Formation energy, volume per atom and minimum direct gap for a set of crystals that contain zinc

We calculated the formation energy, volume per atom and minimum direct gap of 20 crystals that contain zinc with PBE+D3, using CP2K 2026.2, and collected the results in the table below. We list the mean atomic mass for reference. It is taken from the formula rather than computed.

```
crystal             formation energy (eV/atom)  volume per atom (Å³)  mean atomic mass (u)  minimum direct gap (eV)
ZnF2 (fluorite)                         -2.168                10.808                 34.46                     4.05
ZnCl2 (I-42d)                           -1.249                25.060                 45.43                     3.91
ZnAl2S4 (I-4)                           -1.171                20.504                 35.37                     3.29
MgZnCl4 (Cmmm)                          -1.504                21.847                 38.58                     3.17
Zn4B3SbO10 (Cm)                         -1.755                11.617                 31.98                     3.03
MgZnSe2 (Cm)                            -0.945                24.676                 61.91                     1.72
Zn5CdS6 (P3m1)                          -0.877                20.476                 52.64                     1.58
MgZnSn2O4 (I4mm)                        -1.382                17.434                 48.89                     1.55
MgZn2Te3 (I-4m2)                        -0.558                30.478                 89.64                     1.47
MgZnTe2 (Cm)                            -0.671                31.172                 86.22                     1.38
Zn3Cd5SeS7 (R3m)                        -0.778                23.561                 66.35                     1.13
ZnCdSn2O4 (I4mm)                        -1.050                17.849                 59.90                     1.13
Zn4Te3Se (P-4m2)                        -0.486                27.232                 90.41                     1.03
Zn5HgS6 (P3m1)                          -0.786                20.549                 59.99                     0.93
Zn2Cd2SeS3 (Pm)                         -0.752                23.199                 66.34                     0.90
ZnCd4Te5 (Imm2)                         -0.537                33.685                115.30                     0.68
Zn3HgTe4 (P3m1)                         -0.335                30.506                113.39                     0.46
Zn2Hg2SeS3 (P3m1)                       -0.499                23.516                 88.39                     0.25
Zn3CdHg2Te6 (Cm)                        -0.288                31.890                122.94                     0.24
Zn2HgTe2Se (I-4m2)                      -0.453                28.806                110.92                     0.15
```

The mean atomic mass and the volume per atom mostly move together here. A crystal with a higher mean atomic mass usually also has a larger volume per atom. For ZnCdSn2O4 against MgZnCl4 it works the other way: the higher mean atomic mass belongs to ZnCdSn2O4 (59.90 u against 38.58 u), but the volume per atom of ZnCdSn2O4 is smaller (17.849 Å³ against 21.847 Å³).

Among the 7 crystals that contain tellurium, the mean volume per atom comes to 30.538 Å³. The other crystals reach a mean of 20.084 Å³. For the volume per atom, the range runs from 10.808 Å³ for ZnF2 up to 33.685 Å³ for ZnCd4Te5.